The table below lists 12 crystals of space group Pmm2 that contain phosphorus together with their lattice parameter a and density, all of which were calculated with r2SCAN+rVV10 in VASP.

| crystal | a (Å) | density (g/cm³) |
|---|---|---|
| In4SbAsP2 | 4.3143 | 5.268 |
| GaIn3Sb3P | 4.4211 | 5.482 |
| FeCoPBr | 3.5948 | 5.445 |
| Ta2ReMoP4 | 3.2632 | 10.724 |
| AlB3P2N2 | 2.7856 | 2.353 |
| InBPN | 3.0035 | 3.998 |
| Ta2WMoP4 | 3.2656 | 10.578 |
| TaRuP2 | 3.2008 | 9.871 |
| GaInAsP | 4.0503 | 5.040 |
| AlGaSbP | 4.0914 | 4.262 |
| AlGaBiP | 4.1440 | 5.511 |
| GaBPN | 3.2636 | 3.182 |

Comparing the density with the lattice parameter a across the table, we find no consistent pattern connecting them.